**Calculated band gaps for crystals that contain scandium**

The following table gives band gaps for 8 crystals that contain scandium, as calculated by SIESTA at the PBEsol+U level. Crystal structures were relaxed with PBEsol before these calculations. The mean atomic mass listed for each crystal follows directly from its formula.

<table>
<tr><th>crystal</th><th>mean atomic mass (u)</th><th>band gap (eV)</th></tr>
<tr><td>Sc3PO7 (R3m)</td><td>25</td><td>4.6</td></tr>
<tr><td>KScTi2O6 (Pmm2)</td><td>28</td><td>3.4</td></tr>
<tr><td>YScAl2O6 (I-42m)</td><td>28</td><td>3.0</td></tr>
<tr><td>ScNbO4 (P2_1)</td><td>34</td><td>2.6</td></tr>
<tr><td>ScAlCu2O4 (C2/m)</td><td>33</td><td>2.2</td></tr>
<tr><td>ScInCu2O4 (C2/m)</td><td>44</td><td>1.3</td></tr>
<tr><td>ScGa3Cu4O8 (P-3m1)</td><td>40</td><td>1.1</td></tr>
<tr><td>ScCrFeCoO6 (R3)</td><td>31</td><td>0.0</td></tr>
</table>

- Of all entries, Sc3PO7 has the largest band gap, at 4.6 eV, and ScCrFeCoO6 the smallest, at 0.0 eV.
- Crystals with a larger band gap tend to have a lower mean atomic mass.
- The tendency does not hold for ScNbO4 compared with ScCrFeCoO6. Although ScNbO4 has the larger band gap (2.6 eV, against 0.0 eV for ScCrFeCoO6), its mean atomic mass of 34 u is higher than the 31 u of ScCrFeCoO6.